# Point defects in crystals that contain chromium: density of states near the Fermi level and maximum atomic spin moment

This table holds calculated density of states near the Fermi level and maximum atomic spin moment for 13 point defects in crystals that contain chromium. The method is LDA, and the program is SIESTA. Before these calculations, each structure was relaxed with PBEsol.

```
crystal    crystal structure                                        defect  DOS within 0.4 eV of the Fermi level (states/eV per atom)  max. spin moment of an atom (μB)
MgCr5Se8               F-43m                     S-doped, cell of 28 atoms                                                       0.32                              3.61
Nb3CrS6               P6_322              N interstitial, cell of 41 atoms                                                       0.33                              2.45
CrAu7                  Fm-3m  Au vacancy (next to 12 Au), cell of 31 atoms                                                       0.34                              3.77
Cr2CuS4               spinel                    Pt-doped, cell of 28 atoms                                                       0.37                              2.73
Cr5Te8                  C2/m             Cr interstitial, cell of 27 atoms                                                       0.49                              3.04
TaCr3CN3                P3m1                     P-doped, cell of 32 atoms                                                       0.50                              0.00
NbCrWN3                 P3m1                                        25% Sb                                                       0.51                              1.80
Cr2NiO4               spinel                    Cu-doped, cell of 28 atoms                                                       0.54                              2.56
Cr4FeCuS8              F-43m                                       12.5% P                                                       0.63                              2.89
Cr2FeS4               spinel                    Co-doped, cell of 28 atoms                                                       0.63                              2.79
CrTe               NiAs type                                       5.56% I                                                       0.67                              3.43
Cr3NiSb4               P-3m1                                      6.25% As                                                       0.71                              2.85
CrSi                   P2_13              H interstitial, cell of 33 atoms                                                       0.96                              0.01
```

In this table, maximum atomic spin moment and density of states near the Fermi level show no clear relation. The largest maximum atomic spin moment belongs to the Au vacancy in CrAu7 (3.77 μB), the smallest to P-doped TaCr3CN3 (0.00 μB).